Listed here are bulk modulus, Young's modulus and volume per atom for 9 crystals of space group C2/m that contain selenium. They were obtained from calculations with UPET 0.3.1 at the PET-OMat-S level.

```
crystal     bulk modulus (GPa)  Young's modulus (GPa)  volume per atom (Å³)
Ni5Se8                      66                   84.3                17.584
Ti5Te2Se2                   67                  108.6                19.980
Ta3Se4                     100                  133.6                19.992
Ca5SeS4                     52                   89.5                23.996
Ge6Te3Se2S                  51                   78.9                24.467
Cd4Te2SeS                   52                   58.4                25.529
Sn4TeSe2S                   46                   49.4                28.230
Sn5TeSe4                    43                   54.0                28.748
Pb6Te3Se2S                  44                   52.1                32.130
```

Crystals with a higher bulk modulus tend to have a smaller volume per atom, though not in every case. Ta3Se4 and Ni5Se8 do not follow this tendency. Ta3Se4 has the higher bulk modulus (100 GPa against 66 GPa), but its volume per atom (19.992 Å³) is larger than that of Ni5Se8 (17.584 Å³). For the 6 crystals in the table that contain tellurium, the bulk modulus averages 50 GPa. The remaining crystals average 73 GPa.